For 10 crystals that contain fluorine, the table gives the band gaps obtained from r2SCAN+D4 calculations in VASP. All calculations start from structures previously relaxed with PBEsol. The mean atomic mass is not a calculated result but follows from the formula.

```
crystal	structure	mean atomic mass (u)	band gap (eV)
LiF	rock salt	13.0	10.2
BaAlBO3F2	P-62c	32.6	7.2
KAl2TlF8	Cmmm	37.5	5.6
CsLiF2	P4/mmm	44.5	4.5
CsHClF	Ima2	47.1	5.9
Cs3LiF4	Pm-3m	60.2	5.0
CsF	rock salt	76.0	6.2
BaBrF	P4/nmm	78.7	5.3
Ba2IClF2	P4mm	79.2	4.9
BaIF	P4/nmm	94.4	4.3
```

The band gap and the mean atomic mass tend to move in opposite directions: crystals with a larger band gap mostly show a lower mean atomic mass. An exception is CsF against CsLiF2: CsF has the larger band gap of the two (6.2 eV against 4.5 eV), yet its mean atomic mass of 76.0 u is higher than that of CsLiF2 (44.5 u). At 10.2 eV, the band gap of LiF is the largest in the set. That of BaIF, 4.3 eV, is the smallest.